## Change in volume per atom, substitution energy and distance to the site's neighbours of titanium-doped crystals that contain oxygen

So we have 8 titanium-doped crystals that contain oxygen. For each, the table shows the change in volume per atom, substitution energy and distance to the site's neighbours, calculated with PBEsol. The code was Quantum ESPRESSO 7.5.

```
crystal,crystal structure,defect,change in volume (%),substitution energy (eV),mean distance to neighbours (Å)
ZrHfO4,P-4m2,"Ti-doped, cell of 24 atoms",-1.822,1.35,1.88
V2AlO4,Imma,"Ti-doped, cell of 28 atoms",0.230,-1.41,2.05
CrFeO3,R32,"Ti-doped, cell of 40 atoms",0.827,-3.11,1.98
ScAlO3,R3,"Ti-doped, cell of 40 atoms",-0.162,2.16,2.06
GeO2,P4_2/mnm,"Ti-doped, cell of 24 atoms",1.433,-3.82,1.94
TaAlO4,Cmmm,"Ti-doped, cell of 24 atoms",-1.307,1.37,1.96
VMnCuO4,Cmcm,"Ti-doped, cell of 28 atoms",-0.717,-1.37,1.84
ZrO2,P2_1/c,"Ti-doped, cell of 24 atoms",-1.868,1.55,2.09
```

Now compare the substitution energy with the change in volume per atom. A higher substitution energy mostly comes with a smaller change in volume per atom. The trend isn't perfect. Compare Ti-doped ScAlO3 with Ti-doped ZrHfO4. Substitution energy: 2.16 eV and 1.35 eV. Change in volume per atom: -0.162 % and -1.822 %. So Ti-doped ScAlO3 has the higher substitution energy, but its change in volume per atom is larger. The substitution energy runs from -3.82 eV for Ti-doped GeO2 up to 2.16 eV for Ti-doped ScAlO3. These are neutral defects. Any atom added or removed comes from or goes to the pure element.